## Films with (110) faces that contain phosphorus: calculated surface energy and mean nearest-neighbour distance

The entries of the following table give the surface energy and mean nearest-neighbour distance of 7 films with (110) faces that contain phosphorus, as computed with CHGNet 0.3.0 in the chgnet package.

```
crystal      crystal structure    film  surface energy (J/m²)  mean nearest-neighbour distance (Å)
MnRhP4(110)               P2/m   7.3 Å                  0.559                                 2.24
GaP(110)           zinc blende  13.5 Å                  0.411                                 2.36
InP(110)           zinc blende  10.4 Å                  0.203                                 2.53
AlP(110)           zinc blende   9.7 Å                  0.533                                 2.35
RuP2(110)                 Pnnm   7.7 Å                  0.691                                 2.27
MgGeP2(110)              I-42d   4.1 Å                  0.483                                 2.33
WP2(110)                  C2/m   5.8 Å                  0.428                                 2.29
```

In these crystals, a higher surface energy generally goes along with a smaller mean nearest-neighbour distance. The trend does not hold for every pair. For AlP(110) the surface energy is 0.533 J/m², higher than the 0.428 J/m² of WP2(110), but the mean nearest-neighbour distance of AlP(110) is 2.35 Å, which is larger than the 2.29 Å found for WP2(110). Among all entries, the largest mean nearest-neighbour distance is found for InP(110) and the smallest mean nearest-neighbour distance for MnRhP4(110), with values of 2.53 Å and 2.24 Å respectively.